# Calculated volume per atom and band gap of crystals of space group I-4m2

In a series of VASP calculations with r2SCAN+rVV10, the volume per atom and band gap were determined for 8 crystals of space group I-4m2, and the table summarizes the outcome. The mean atomic mass in the table is not a result of the calculations but follows directly from the chemical formula.

| crystal | volume per atom (Å³) | mean atomic mass (u) | band gap (eV) |
|---|---|---|---|
| LaNbSi2O8 | 11.8 | 35 | 2.67 |
| Cd5TeSe4 | 29.8 | 101 | 0.86 |
| Cd5Te3Se2 | 32.2 | 110 | 0.95 |
| GeBi2Te4 | 33.1 | 143 | 0.00 |
| Si2CO2 | 10.5 | 20 | 3.19 |
| GaB2PN2 | 9.6 | 25 | 1.16 |
| Si3Ge2C | 17.1 | 40 | 0.00 |
| AlCuAg2 | 15.0 | 77 | 0.00 |

As a rule, though not without exceptions, the crystals with a larger volume per atom are also those with a higher mean atomic mass. An exception to the trend appears when Si2CO2 is compared with GaB2PN2. The volume per atom of Si2CO2, 10.5 Å³, is larger than that of GaB2PN2, 9.6 Å³, and still its mean atomic mass is lower, 20 u against 25 u. Splitting the table into the 3 crystals that contain tellurium and the rest, we obtain mean volume per atom values of 31.7 Å³ and 12.8 Å³, respectively.